Maximum gap near the Fermi level and maximum atomic spin moment for a set of point defects in crystals that contain bismuth

The values of maximum gap near the Fermi level and maximum atomic spin moment below were calculated, not measured. They cover 11 point defects in crystals that contain bismuth and were obtained with r2SCAN in VASP.

```
crystal    crystal structure                                             defect  max. gap near the Fermi level (eV)  max. spin moment of an atom (μB)
BiFeO3                   R3c                         Ag-doped, cell of 30 atoms                                 0.5                              3.96
BiSI                    Pnma                       Bi vacancy, cell of 23 atoms                                 0.7                              0.18
BiSbO4                  Cmmm                         Cl-doped, cell of 24 atoms                                 1.1                              0.25
NaTi2BiO6                 R3  Na-on-Ti antisite (6-fold site), cell of 30 atoms                                 1.4                              0.29
NaBiS2                  R-3m                         As-doped, cell of 28 atoms                                 1.5                              0.19
YBi2ClO4              P4/mmm                                             25% Cd                                 1.8                              0.16
Li2NbBiO6                 R3                         Hf-doped, cell of 40 atoms                                 1.9                              0.14
KBiS2                   R-3m                       Bi vacancy, cell of 27 atoms                                 2.0                              0.13
Ba2TaBiO6                R-3                Ta-on-Ba antisite, cell of 40 atoms                                 2.1                              0.15
InBiO3                   R3c                         Ti-doped, cell of 40 atoms                                 2.4                              0.84
Al4Bi2O9                Pbam                       Bi vacancy, cell of 29 atoms                                 3.4                              0.54
```

The maximum gap near the Fermi level ranges from 0.5 eV for Ag-doped BiFeO3 to 3.4 eV for the Bi vacancy in Al4Bi2O9. Between the maximum gap near the Fermi level and the maximum atomic spin moment, this table shows no clear connection.